## The Poisson's ratio and Young's modulus of crystals that contain aluminium

This table contains 13 crystals that contain aluminium together with their Poisson's ratio and Young's modulus. None of the values were taken from elsewhere, since I calculated all of them with PBE in VASP.

| crystal | Poisson's ratio | Young's modulus (GPa) |
|---|---|---|
| AlCuAsBr (I2_12_12_1) | 0.2831 | 34.6 |
| AlIn3Sb2P2 (Amm2) | 0.2799 | 64.9 |
| Al2In2SbAs2P (Pm) | 0.2653 | 77.4 |
| RbAlGeO4 (P6_3) | 0.2689 | 78.8 |
| AlGa2As3 (P3m1) | 0.2367 | 100.1 |
| Al4AsP3 (Pm) | 0.2547 | 103.3 |
| Al5As2P3 (R3m) | 0.2575 | 110.7 |
| Al5As2P3 (I-4m2) | 0.2579 | 111.0 |
| Al2Ga3InP6 (P3m1) | 0.2485 | 112.7 |
| AlGaPN (Pmm2) | 0.2562 | 164.6 |
| Al2GaAsN2 (Imm2) | 0.2755 | 167.5 |
| Sc4AlInN6 (C2/m) | 0.2329 | 314.0 |
| SrZrAl2O6 (P4/mmm) | 0.2206 | 321.6 |

Of all the crystals in the table, AlCuAsBr has the highest Poisson's ratio (0.2831) and SrZrAl2O6 the lowest (0.2206). In general I found that a higher Young's modulus goes together with a lower Poisson's ratio, but not in every case. For Al2GaAsN2 and AlGa2As3, the relation is reversed. The Young's modulus of Al2GaAsN2 is higher (167.5 GPa against 100.1 GPa), but its Poisson's ratio is higher (0.2755 against 0.2367).